**Calculated lattice parameter a and density of crystals of space group P3m1 that contain nitrogen**

So far, 8 crystals of space group P3m1 that contain nitrogen have been calculated with rev-vdW-DF2 in Quantum ESPRESSO, and their lattice parameter a and density are listed in the table. The column of mean atomic masses follows from each formula and needs no calculation.

| crystal | mean atomic mass (u) | a (Å) | density (g/cm³) |
|---|---|---|---|
| Ga3B3Sb2N4 | 45.1 | 2.933 | 5.05 |
| Ga8P3N5 | 45.0 | 3.236 | 4.47 |
| Al2B4PN5 | 16.5 | 2.666 | 2.91 |
| AlIn2B3N6 | 31.1 | 2.720 | 4.74 |
| Ga3B3P2N4 | 30.0 | 2.831 | 4.13 |
| In2B4PN5 | 31.2 | 2.737 | 4.58 |
| Ga3B3As2N4 | 37.3 | 2.777 | 4.95 |
| Al3B3Sb2N4 | 34.4 | 2.933 | 3.71 |

Crystals with a larger lattice parameter a mostly have a higher mean atomic mass as well, though not in every case. The trend does not hold for Ga3B3P2N4 and In2B4PN5. Although Ga3B3P2N4 has the larger lattice parameter a (2.831 Å against 2.737 Å), its mean atomic mass is lower: 30.0 u against 31.2 u. No steady trend in lattice parameter a appears down the group in Ga3B3P2N4 2.831 Å, Ga3B3As2N4 2.777 Å, Ga3B3Sb2N4 2.933 Å.